### Elemental crystals: degree of spin polarisation near the Fermi level, mean nearest-neighbour distance, net spin moment per atom and Fermi velocity

The following table holds calculated values. It gives the degree of spin polarisation near the Fermi level, mean nearest-neighbour distance, net spin moment per atom and Fermi velocity for 16 elemental crystals. The calculations used PBEsol in VASP.

| crystal | degree of spin polarisation (%) | mean nearest-neighbour distance (Å) | net moment per atom (μB) | mean Fermi velocity (×10⁵ m/s) |
|---|---|---|---|---|
| Tm (hcp) | 89 | 3.52 | 1.084 | 0.4 |
| Gd (fcc) | 37 | 3.50 | 7.365 | 2.8 |
| Er (fcc) | 87 | 3.50 | 2.186 | 0.6 |
| Er (hcp) | 87 | 3.50 | 2.248 | 0.5 |
| Dy (hcp) | 78 | 3.48 | 4.734 | 0.6 |
| Dy (R-3m) | 83 | 3.48 | 4.788 | 0.5 |
| Tb (hcp) | 75 | 3.43 | 5.947 | 0.8 |
| Gd (bcc) | 10 | 3.42 | 7.652 | 3.2 |
| Nd (fcc) | 80 | 3.37 | 3.794 | 1.4 |
| Pr (fcc) | 69 | 3.18 | 1.827 | 1.4 |
| Pr (hcp) | 70 | 3.11 | 2.040 | 1.1 |
| Rh (bcc) | 28 | 2.62 | 0.394 | 3.4 |
| Ni (P6_3/mmc) | 80 | 2.45 | 0.610 | 2.1 |
| Co (bcc) | 81 | 2.39 | 1.692 | 3.2 |
| Co (Cmcm) | 60 | 2.37 | 1.597 | 3.0 |
| Ni (P6/mmm) | 79 | 2.30 | 0.608 | 1.6 |

Tm has the highest degree of spin polarisation near the Fermi level in the table, at 89 %. Gd (bcc) has the lowest, at 10 %. The table shows a tendency. The degree of spin polarisation near the Fermi level mostly falls as the Fermi velocity grows. Compare Co (bcc) with Pr (fcc). The Fermi velocity is higher for Co (bcc) (3.2 ×10⁵ m/s against 1.4 ×10⁵ m/s). The degree of spin polarisation near the Fermi level is higher for Co (bcc) (81 % against 69 %). This runs against the tendency.